Computed maximum shift of a host atom and defect formation energy of point defects in crystals that contain titanium

Here we turn to 18 point defects in crystals that contain titanium. Their maximum shift of a host atom and defect formation energy, as listed in the table, come from calculations with PET-OMat-S performed in UPET 0.3.1.

| crystal | crystal structure | defect | max. shift of a host atom (Å) | defect formation energy (eV) |
|---|---|---|---|---|
| TiCoAs | half-Heusler | Ti vacancy, cell of 23 atoms | 0.0 | 3.52 |
| TiNbAl12W2 | Pmmm | W-on-Al antisite (site 1 of 6), cell of 32 atoms | 0.1 | 1.23 |
| BaTiAg2S4 | I222 | Ti-on-Ag antisite, cell of 32 atoms | 1.0 | -0.48 |
| TiSi2 | Fddd | Si vacancy, cell of 35 atoms | 0.1 | 1.29 |
| TiCu | WC type | Ti-on-Cu antisite, cell of 36 atoms | 0.1 | -0.44 |
| Ti3NbCo8 | P-4m2 | Ti vacancy (next to 12 Co and 4 Ti), cell of 23 atoms | 0.3 | 2.95 |
| Ti3Al2MoN2 | P3m1 | N vacancy (next to 3 Mo and 3 Ti), cell of 31 atoms | 0.1 | 2.58 |
| HfTi7Si8 | Pm | Si vacancy (site 7 of 8), cell of 31 atoms | 0.2 | 2.32 |
| TiTaNbC3 | I4mm | Ta vacancy, cell of 29 atoms | 0.1 | 5.16 |
| TiBeNi2 | P4/mmm | Ni-on-Ti antisite, cell of 32 atoms | 0.1 | -0.18 |
| TiNbAlC | P-3m1 | C interstitial, cell of 33 atoms | 0.1 | 1.27 |
| TiMoN2 | P3m1 | Mo vacancy (site 2 of 2), cell of 31 atoms | 0.1 | 1.37 |
| TiNiCu | I4mm | Cu vacancy, cell of 26 atoms | 0.6 | 1.37 |
| Ti2TaAl11Ni2 | P4mm | Ni vacancy (next to 12 Al), cell of 31 atoms | 0.1 | 2.14 |
| TiW7 | P2/m | Ti-on-W antisite (site 2 of 4), cell of 32 atoms | 0.0 | 0.00 |
| YTiGe | P4/nmm | H interstitial, cell of 25 atoms | 0.1 | -0.77 |
| TiW2 | Cmmm | W-on-Ti antisite, cell of 36 atoms | 0.0 | -0.39 |
| SrTiO3 | cubic perovskite | Ti vacancy, cell of 39 atoms | 0.1 | 14.36 |

No crystal in the table exceeds the Ti vacancy in SrTiO3 in defect formation energy (14.36 eV), and none falls below the H interstitial in YTiGe (-0.77 eV). The maximum shift of a host atom gives little indication of the defect formation energy here. All defects considered here are neutral. Their energies are given for atoms exchanged with the pure elements.